# Table of bulk modulus, Debye temperature and maximum zone-centre phonon frequency without LO shift for crystals of space group Cm

The following entries cover 16 crystals of space group Cm. Their bulk modulus, Debye temperature and maximum zone-centre phonon frequency without LO shift are calculated values, obtained with PET-MAD-S 1.6 in UPET 0.3.1.

```
crystal,bulk modulus (GPa),elastic Debye temperature (K),"max. phonon at Γ, no LO shift (cm⁻¹)"
Sc4AsN3,80.86,347,590.7
TaNbMo3,168.73,346,226.5
Ga2SnPbAs2P2,60.88,249,299.0
AlGaIn4As6,58.86,265,338.1
AlGa2SbN2,107.60,428,738.6
GeSnTeS,23.56,184,225.9
MgCdSn3Se5,42.61,149,210.0
Si11Ge,85.64,555,506.1
Cd2HgSeS2,54.26,174,278.7
Ga5SbAs4,59.77,307,258.3
TaNb5Sb6,114.50,285,238.0
TaNb5P6,169.25,485,384.1
TaW2SiGe5,165.52,458,312.1
Cd5PbTeSe5,33.30,120,193.0
VWN,287.47,424,680.1
Si4GeC5,200.81,996,852.4
```

In this table the highest Debye temperature belongs to Si4GeC5 (996 K) and the lowest to Cd5PbTeSe5 (120 K). On the whole, the bulk modulus is higher where the Debye temperature is higher. Compared with TaNbMo3, Si11Ge has the higher Debye temperature (555 K against 346 K) and yet the lower bulk modulus (85.64 GPa against 168.73 GPa). Averaged over the 3 crystals that contain silicon, the Debye temperature is 670 K. The remaining crystals average 289 K. Whether every one of these crystals can actually be made is not shown by such calculations. Some are known only on paper.